# Change in volume per atom and distance to the site's neighbours of point defects in crystals that contain sulfur

Calculated with rev-vdW-DF2 in VASP 6.6.1, the change in volume per atom and distance to the site's neighbours of 17 point defects in crystals that contain sulfur are summarized in the following table.

```
crystal    crystal structure                      defect  change in volume (%)  mean distance to neighbours (Å)
HgS                   P3_221  Ga-doped, cell of 24 atoms                  -3.7                             2.30
ZrSnSe2S2               P3m1  Fe-doped, cell of 36 atoms                  -3.3                             2.33
PtSeS                   P3m1                       25% P                  -1.7                             2.40
W2TeSe2S                P3m1                     5.56% P                  -0.5                             2.41
ZrWSeS3                 P3m1  Re-doped, cell of 24 atoms                  -0.4                             2.45
NbWSe2S2               P-6m2   P-doped, cell of 24 atoms                  -0.5                             2.45
TiPtSe2S2              P-3m1   P-doped, cell of 24 atoms                  -1.5                             2.48
FeS                   P4/nmm                    12.5% Sb                   6.2                             2.51
TiS3                  P2_1/m  Bi-doped, cell of 32 atoms                   1.9                             2.52
GaS                 P6_3/mmc                      25% Hg                   1.5                             2.59
Sn4SeS7                 P3m1  As-doped, cell of 36 atoms                  -0.5                             2.71
SnSeS                   P3m1                    6.67% In                  -0.2                             2.75
Mo2Te3S                P-3m1  Nb-doped, cell of 36 atoms                   0.2                             2.76
Sb2S3                   C2/m  Pb-doped, cell of 30 atoms                  -0.2                             2.77
Sn2SeS3                   Cm                    8.33% Cl                   1.2                             2.78
TaTeS                  P-6m2                      25% Nb                   0.1                             2.80
ZnIn2S4                  R3m                      25% Sb                   5.0                             2.89
```

Among the crystals listed, the largest distance to the site's neighbours is found for ZnIn2S4 with 25% Sb, at 2.89 Å, while Ga-doped HgS has the smallest, at 2.30 Å. Crystals with a larger distance to the site's neighbours tend to have a larger change in volume per atom as well. Exceptions do occur. Pb-doped Sb2S3 has a larger distance to the site's neighbours than FeS with 12.5% Sb (2.77 Å against 2.51 Å), yet its change in volume per atom is smaller (-0.2 % against 6.2 %). A further exception is TaTeS with 25% Nb compared with Bi-doped TiS3: its distance to the site's neighbours is larger (2.80 Å against 2.52 Å), yet its change in volume per atom is smaller (0.1 % against 1.9 %). Although their distances to the site's neighbours are almost equal, 2.51 Å for FeS with 12.5% Sb and 2.52 Å for Bi-doped TiS3, the changes in volume per atom differ markedly: 6.2 % against 1.9 %. Separating the 3 crystals that contain tungsten from the rest gives mean distances to the site's neighbours of 2.44 Å and 2.61 Å, respectively.